Listed are 7 crystals that contain oxygen with their band gaps, as calculated by M11-L in VASP. Prior to these calculations, the structures had been relaxed with r2SCAN. Mean atomic masses were determined from the formulae and are not outputs of the calculations.

| crystal | structure | band gap (eV) | mean atomic mass (u) |
|---|---|---|---|
| MgO | rock salt | 5.64 | 20.15 |
| ZrSiO4 | I4_1/amd | 5.02 | 30.55 |
| CaO | rock salt | 4.28 | 28.04 |
| AlCuO2 | P6_3/mmc | 2.20 | 30.63 |
| LaBiO4 | C2/c | 1.28 | 68.65 |
| YBiO4 | C2/c | 1.07 | 60.31 |
| IrWO4 | I4_1md | 0.00 | 73.34 |

On the whole, the band gap is smaller where the mean atomic mass is higher, although the tendency is not strict. One departure from this is found for ZrSiO4 compared with CaO. The mean atomic mass is higher for ZrSiO4 (30.55 u against 28.04 u), but the band gap is larger (5.02 eV against 4.28 eV). A similar mean atomic mass does not imply a similar band gap: ZrSiO4 and AlCuO2, with 30.55 u and 30.63 u, have a band gap of 5.02 eV and 2.20 eV, respectively.